The table below lists the elastic constant C11, elastic constant C33, maximum zone-centre phonon frequency without LO shift and elastic constant C13 of 9 crystals of space group P3m1, all of which were calculated with r2SCAN in the unnamed code.

| crystal | C11 (GPa) | C33 (GPa) | max. phonon at Γ, no LO shift (cm⁻¹) | C13 (GPa) |
|---|---|---|---|---|
| MgHgTeSe | 65.7 | 67.86 | 246 | 27.4 |
| MgZnSe2 | 86.6 | 100.98 | 294 | 36.0 |
| AlGaInP3 | 147.8 | 166.47 | 441 | 41.5 |
| TiAlAg | 186.1 | 206.31 | 297 | 65.2 |
| Al3CoAg | 224.4 | 252.52 | 376 | 67.6 |
| MgGeN2 | 270.4 | 291.32 | 838 | 67.1 |
| HfTa3Al2C2 | 355.8 | 330.79 | 654 | 116.7 |
| VMoC | 511.6 | 478.89 | 660 | 148.2 |
| ZrHfCN | 479.4 | 568.37 | 697 | 91.2 |

The highest maximum zone-centre phonon frequency without LO shift in the table belongs to MgGeN2 (838 cm⁻¹), and the lowest to MgHgTeSe (246 cm⁻¹). As the elastic constant C33 becomes higher, the maximum zone-centre phonon frequency without LO shift generally becomes higher as well, though a few crystals may depart from this pattern.

Against this trend, VMoC combines a higher elastic constant C33 than MgGeN2 (478.89 GPa versus 291.32 GPa) with a maximum zone-centre phonon frequency without LO shift that is lower (660 cm⁻¹ versus 838 cm⁻¹). Taking the mean maximum zone-centre phonon frequency without LO shift separately, we obtain 670 cm⁻¹ for the 3 crystals that contain carbon and 415 cm⁻¹ for all others.